## Calculated mean nearest-neighbour distance and effective electron mass of crystals that contain zinc

We begin with a table of 11 crystals that contain zinc. It shows the mean nearest-neighbour distance and effective electron mass of each crystal, calculated in VASP with PBEsol.

<table>
<tr><th>crystal</th><th>structure</th><th>mean nearest-neighbour distance (Å)</th><th>electron mass (mₑ)</th></tr>
<tr><td>ZnCdTe2</td><td>P-4m2</td><td>2.685</td><td>0.069</td></tr>
<tr><td>Zn2SiGeP4</td><td>Pc</td><td>2.282</td><td>0.427</td></tr>
<tr><td>Zn10TeSe8S</td><td>Cm</td><td>2.424</td><td>0.096</td></tr>
<tr><td>ZnCdMo2O8</td><td>P2</td><td>1.870</td><td>1.486</td></tr>
<tr><td>MgZn2In2O6</td><td>R3m</td><td>1.999</td><td>0.187</td></tr>
<tr><td>HfZn2SnO6</td><td>R3</td><td>2.000</td><td>0.289</td></tr>
<tr><td>Mg2Zn9SnO12</td><td>P31m</td><td>1.986</td><td>0.268</td></tr>
<tr><td>ZnCd2HgS4</td><td>Pm</td><td>2.427</td><td>0.082</td></tr>
<tr><td>ZnGe2O5</td><td>Cmcm</td><td>1.868</td><td>0.239</td></tr>
<tr><td>ZnIn4CdSe8</td><td>C2</td><td>2.546</td><td>0.095</td></tr>
<tr><td>Zn4Be2TeSe3S2</td><td>Cm</td><td>2.278</td><td>0.171</td></tr>
</table>

When we compare effective electron mass and mean nearest-neighbour distance, we find that they tend to move in opposite directions: a larger effective electron mass mostly goes with a smaller mean nearest-neighbour distance. The tendency does not hold for every pair. Compare Zn2SiGeP4 and MgZn2In2O6: Zn2SiGeP4 has the larger effective electron mass (0.427 mₑ against 0.187 mₑ), while its mean nearest-neighbour distance is larger (2.282 Å against 1.999 Å). The mean nearest-neighbour distance ranges from 1.868 Å for ZnGe2O5 to 2.685 Å for ZnCdTe2.